Density of states near the Fermi level and defect formation energy of point defects in crystals that contain selenium

For 6 point defects in crystals that contain selenium, we calculated the density of states near the Fermi level and defect formation energy with LDA as implemented in Quantum ESPRESSO.

\begin{tabular}{lrrrr}
\hline
crystal & crystal structure & defect & DOS within 0.4 eV of the Fermi level (states/eV per atom) & defect formation energy (eV) \\
\hline
Zr2Ge2SeS & P4mm & Ge-on-Zr antisite (next to 4 Ge, 4 S and 1 Se), cell of 24 atoms & 0.2 & 4.0 \\
Sc2ZrAs2Se2 & Pmmm & Se vacancy (next to 2 Sc and 2 Zr), cell of 27 atoms & 0.3 & 2.9 \\
CrCuSe2 & R3m & Cr vacancy, cell of 27 atoms & 0.3 & 0.6 \\
PdTeSe & P3m1 & Te vacancy, cell of 26 atoms & 0.5 & 2.0 \\
LaSe & rock salt & Se vacancy, cell of 31 atoms & 0.6 & 0.6 \\
BaFe2Se3 & Cmcm & Ba vacancy, cell of 23 atoms & 0.7 & 4.0 \\
\hline
\end{tabular}

Across the table, the density of states near the Fermi level spans from 0.2 states/eV per atom for the Ge-on-Zr antisite in Zr2Ge2SeS up to 0.7 states/eV per atom for the Ba vacancy in BaFe2Se3. For these crystals, knowing the defect formation energy says little about the density of states near the Fermi level.

The defects considered are neutral. Defect energies are given for atoms exchanged with the pure elements.